Table: formation energy, Young's modulus and bulk modulus for crystals of space group Cm

The table below gives the formation energy, Young's modulus and bulk modulus of 14 crystals of space group Cm, all calculated with PET-OMAD-S in UPET.

```
crystal      formation energy (eV/atom)  Young's modulus (GPa)  bulk modulus (GPa)
Hg6TeSe2S3                        -0.17                   35.4               50.47
ScSbTe2S                          -0.77                   39.3               23.38
NaLaZn2Ag2                        -0.14                   44.2               53.38
ZnCd3SeS3                         -0.64                   51.0               60.05
Zn3CdTe2SeS                       -0.51                   57.1               54.05
AlGaIn4As5P                       -0.24                   74.7               59.67
Al2Ga3BP6                         -0.39                  130.2               88.92
Ti4Al3Mo                          -0.24                  149.4              121.43
Sc3Al2InN6                        -1.33                  151.2              152.29
Ta5SbAs3                          -0.47                  172.8              120.94
InB7As3P5                         -0.10                  222.6              128.91
TaWMo3                            -0.06                  243.7              251.38
TaW2Si3                           -0.32                  300.8              215.14
Zr3HfC2N2                         -1.53                  378.8              231.32
```

The Young's modulus ranges from 35.4 GPa for Hg6TeSe2S3 to 378.8 GPa for Zr3HfC2N2. In most cases, the crystal with the higher Young's modulus also has the higher bulk modulus. ScSbTe2S and Hg6TeSe2S3 go against this. The Young's modulus of ScSbTe2S is higher (39.3 GPa against 35.4 GPa), but its bulk modulus is lower (23.38 GPa against 50.47 GPa).